This table holds calculated band gap and ionisation energy for 9 films with (100) faces that contain sulfur. The method was PBEsol, run in VASP 6.6.1.

| crystal | crystal structure | film | band gap (eV) | ionisation energy (eV) |
|---|---|---|---|---|
| Mg2ZnSe2S(100) | Cmc2_1 | 6.2 Å | 2.59 | 5.8 |
| Zn4CdSe4S(100) | Imm2 | 8.0 Å | 1.85 | 5.8 |
| CuAgS(100) | Cmcm | 7.8 Å | 1.46 | 5.5 |
| Zn5TeSeS3(100) | Imm2 | 3.9 Å | 1.78 | 5.1 |
| Zn5TeS4(100) | I-4m2 | 5.9 Å | 1.28 | 5.0 |
| NaHS(100) | – | 11 Å, Na at the surface | 3.00 | 5.0 |
| Ba6Sr5Pb4S15(100) | – | 11 Å, Pb at the surface | 1.07 | 4.8 |
| Pb5Se3S2(100) | I4/mmm | 8.5 Å | 1.02 | 4.6 |
| Mg5TeS4(100) | I-4m2 | 4.1 Å | 1.23 | 4.5 |

Take the averages. The 4 crystals that contain zinc come to 5.4 eV in ionisation energy, and the rest to 4.9 eV. Here band gap and ionisation energy mostly rise together. A larger band gap usually comes with a higher ionisation energy. NaHS(100) is an exception. Its band gap is larger than that of CuAgS(100) (3.00 eV against 1.46 eV). Yet its ionisation energy is lower: 5.0 eV against 5.5 eV.